# Summary of calculated maximum zone-centre phonon frequency without LO shift and volume per atom in crystals of two elements

For 14 crystals of two elements, the table gives the maximum zone-centre phonon frequency without LO shift and volume per atom. These are calculated values, obtained with PET-OMat-S in UPET.

| crystal | structure | max. phonon at Γ, no LO shift (cm⁻¹) | volume per atom (Å³) |
|---|---|---|---|
| In6Se7 | P2_1/m | 203.0 | 27.203 |
| NdTe | rock salt | 144.4 | 32.192 |
| Co2Mo | cubic Laves | 394.0 | 11.975 |
| Al2Cu | P-3m1 | 338.8 | 14.652 |
| NiF2 | rutile | 506.7 | 11.508 |
| RhIr3 | P-6m2 | 214.3 | 14.444 |
| Sc3Zn | Cu3Au type | 245.8 | 21.441 |
| RuRe3 | P2_1/m | 186.2 | 14.789 |
| PbS | NiAs type | 234.2 | 27.439 |
| OsSi | P2_13 | 468.8 | 13.778 |
| AlPt | CsCl type | 208.7 | 14.759 |
| TiIn | P4/mmm | 228.3 | 19.223 |
| TaO2 | P4_2/mnm | 671.3 | 11.947 |
| CoN | zinc blende | 575.4 | 9.590 |

Of all the crystals listed, NdTe has the largest volume per atom (32.192 Å³) and CoN the smallest (9.590 Å³). On the whole, a larger volume per atom goes with a lower maximum zone-centre phonon frequency without LO shift, but not in every case. The trend does not hold for PbS and RuRe3. With 27.439 Å³ against 14.789 Å³, PbS has the larger volume per atom, and still its maximum zone-centre phonon frequency without LO shift, at 234.2 cm⁻¹, is higher than that of RuRe3, at 186.2 cm⁻¹. Sc3Zn and RhIr3 also go against the tendency. The volume per atom of Sc3Zn is larger (21.441 Å³ against 14.444 Å³), but its maximum zone-centre phonon frequency without LO shift (245.8 cm⁻¹) is higher than that of RhIr3 (214.3 cm⁻¹).